Calculated quantities: electron affinity, band gap and ionisation energy. Set: 10 films that contain tellurium. Method: HSE06@PBE. Program: GPAW 26.7.0. Structures used in these calculations had been relaxed with r2SCAN.

```
crystal,crystal structure,film,electron affinity (eV),band gap (eV),ionisation energy (eV)
Cs2Te3(110),Cmc2_1,13.7 Å,2.97,1.5,4.426
PbTe(001),rock salt,9.7 Å,3.57,1.2,4.799
TlAgTe(010),Pnma,9.7 Å,3.42,1.5,4.943
GeTe(11-20),R3m,8.4 Å,3.91,1.0,4.959
Ge2TeSe(010),Cm,10.1 Å,3.96,1.2,5.134
MgTe2(110),Pa-3,9.9 Å,3.60,1.8,5.391
ZnCdHgTe3(010),Imm2,6.7 Å,3.61,1.9,5.481
ZnBeHgTe3(010),Cm,4.3 Å,3.09,2.7,5.796
Cd3Te2Se(010),Imm2,6.7 Å,3.70,2.2,5.889
ZnCdTeSe(11-20),R3m,8.6 Å,3.74,2.2,5.989
```

The largest band gap in the table belongs to ZnBeHgTe3(010) (2.7 eV), the smallest to GeTe(11-20) (1.0 eV). The data show a tendency for a higher ionisation energy to go with a larger band gap.

GeTe(11-20) and Cs2Te3(110) deviate from this tendency. GeTe(11-20) has the higher ionisation energy of the two (4.959 eV against 4.426 eV), yet its band gap is smaller than that of Cs2Te3(110) (1.0 eV against 1.5 eV). Ge2TeSe(010) and TlAgTe(010) also run counter to the tendency. Of the two, Ge2TeSe(010) has the higher ionisation energy (5.134 eV versus 4.943 eV), while its band gap is smaller (1.2 eV versus 1.5 eV).